## Minimum direct gaps for a set of crystals of three elements: calculated values

For 11 crystals of three elements, the minimum direct gaps were calculated with HSE06@PBE using GPAW 26.7.0. The results are collected in the following table. The crystal structures used in these calculations had previously been relaxed with r2SCAN+D3(BJ). The mean atomic mass listed in the table is not a result of the calculations but follows directly from the chemical formula.

| crystal | mean atomic mass (u) | minimum direct gap (eV) |
|---|---|---|
| MgAg2F12 (P-4m2) | 31 | 2.65 |
| ZrSeS (P6_3mc) | 67 | 2.30 |
| GaIn3S4 (Pm) | 68 | 1.67 |
| MoSeS (P3m1) | 69 | 1.44 |
| PtSnS4 (C2/m) | 74 | 2.09 |
| Sn3Se4S2 (P-1) | 82 | 1.71 |
| Ga2InSe3 (Cm) | 82 | 1.32 |
| ZrGeTe4 (Cmc2_1) | 112 | 0.79 |
| Bi2Te2O (P4/nmm) | 138 | 1.03 |
| BiSbTe3 (P3m1) | 143 | 0.52 |
| AuTeI (P2_1/c) | 150 | 1.54 |

The largest minimum direct gap in the table belongs to MgAg2F12 (2.65 eV), the smallest to BiSbTe3 (0.52 eV). A larger minimum direct gap mostly goes together with a lower mean atomic mass in this table.

One departure from the trend concerns AuTeI and ZrGeTe4. With a minimum direct gap of 1.54 eV, AuTeI lies above ZrGeTe4 at 0.79 eV, but its mean atomic mass, 150 u, is higher than that of ZrGeTe4, 112 u. The mean minimum direct gap is 0.97 eV for the 4 crystals that contain tellurium and 1.88 eV for all other crystals in the table.